Summary of computed densities of states near the Fermi level for crystals of three elements

Calculations with LDA, carried out in ABINIT, gave the densities of states near the Fermi level of 8 crystals of three elements shown in the table. Prior to these calculations, the structures were relaxed with PBE. The mean atomic mass column was determined from the composition alone and did not depend on the calculations.

```
crystal         structure  mean atomic mass (u)  DOS within 0.2 eV of the Fermi level (states/eV per atom)
Ni2BrN               P3m1                 52.82                                                       1.01
HfWO4                Cmmm                 71.05                                                       0.75
ReMoB2             I4_1md                 75.95                                                       0.58
SrMoO3   cubic perovskite                 46.31                                                       0.37
AlSb2P3             P-3m1                 60.57                                                       0.35
ZrNbC2               R-3m                 52.04                                                       0.32
SrNbO3   cubic perovskite                 45.70                                                       0.25
TaNbN2              P-6m2                 75.47                                                       0.20
```

Of the crystals in the table, Ni2BrN had the highest density of states near the Fermi level (1.01 states/eV per atom) and TaNbN2 the lowest density of states near the Fermi level (0.20 states/eV per atom). In this set of crystals, the mean atomic mass varied without any apparent dependence on the density of states near the Fermi level. For the 3 crystals that contain niobium, the density of states near the Fermi level averaged 0.26 states/eV per atom. The other crystals averaged 0.61 states/eV per atom.